A table of volume per atom and density for crystals of space group P6/mmm

The table lists the volume per atom and density of 13 crystals of space group P6/mmm, calculated with PBE in VASP 6.6.1. The column of mean atomic mass is fixed by the composition and does not depend on the calculations.

```
crystal   mean atomic mass (u)  volume per atom (Å³)  density (g/cm³)
MoBi2                      171                 25.44             11.2
Hf2B3                       78                 16.56              7.8
ZnTe3O                      93                 25.20              6.1
Cd2Se3                      92                 27.41              5.6
Ba2Cu                      113                 35.65              5.3
BI                          69                 22.38              5.1
ZrSi2                       49                 16.76              4.9
Zn2GeN3                     41                 19.17              3.5
ZrCl5                       45                 21.69              3.4
Sr3Ti2O3                    51                 27.01              3.1
Si2P                        29                 15.80              3.1
Mg3NbO2                     33                 19.46              2.8
AlH3                         8                 10.71              1.2
```

Crystals with a higher mean atomic mass tend to have a larger volume per atom as well. One departure from this trend concerns Hf2B3 and ZrCl5. Although the mean atomic mass of Hf2B3 is higher (78 u versus 45 u), its volume per atom is smaller (16.56 Å³ versus 21.69 Å³). The smallest volume per atom, 10.71 Å³, belongs to AlH3, and the largest, 35.65 Å³, to Ba2Cu. Because PBE usually overestimates volumes slightly, the resulting densities are slightly low.